For 12 crystals that contain sulfur, we calculated the maximum zone-centre phonon frequency without LO shift, Poisson's ratio and Young's modulus with PBEsol, using the unnamed code, and collect the results here.

| crystal | max. phonon at Γ, no LO shift (cm⁻¹) | Poisson's ratio | Young's modulus (GPa) |
|---|---|---|---|
| CdSn5S6 (C2/m) | 228 | 0.31 | 67.15 |
| In4CdSb4S (R3m) | 287 | 0.31 | 51.06 |
| CdCu2SnSe3S (Cm) | 305 | 0.35 | 60.31 |
| Zn5Hg2Te6S (R3m) | 305 | 0.32 | 51.84 |
| ZnCu2PbS4 (I-42m) | 316 | 0.35 | 66.30 |
| GaTlCu2S4 (I-42m) | 353 | 0.33 | 75.81 |
| AgGaS2 (P3m1) | 368 | 0.36 | 69.61 |
| Ag2GeTeS2 (Imm2) | 379 | 0.38 | 43.74 |
| HfGeS4 (I4_1/a) | 397 | 0.32 | 107.61 |
| AlTlCu2SeS3 (P1) | 406 | 0.34 | 70.86 |
| Al2Ag2SeS3 (C2) | 431 | 0.37 | 54.48 |
| ZnAg2SiSe2S2 (C2) | 482 | 0.36 | 54.58 |

- Broadly, a higher Poisson's ratio goes with a higher maximum zone-centre phonon frequency without LO shift in this set.
- Compare CdCu2SnSe3S and HfGeS4: CdCu2SnSe3S has the higher Poisson's ratio, 0.35 against 0.32, yet its maximum zone-centre phonon frequency without LO shift of 305 cm⁻¹ is lower than the 397 cm⁻¹ found for HfGeS4.
- Another exception is AgGaS2. Compared with AlTlCu2SeS3, it has a higher Poisson's ratio, 0.36 against 0.34, yet a maximum zone-centre phonon frequency without LO shift that is lower, 368 cm⁻¹ against 406 cm⁻¹.
- Mean Poisson's ratio: 0.37 for the 4 crystals that contain silver, 0.33 for the others.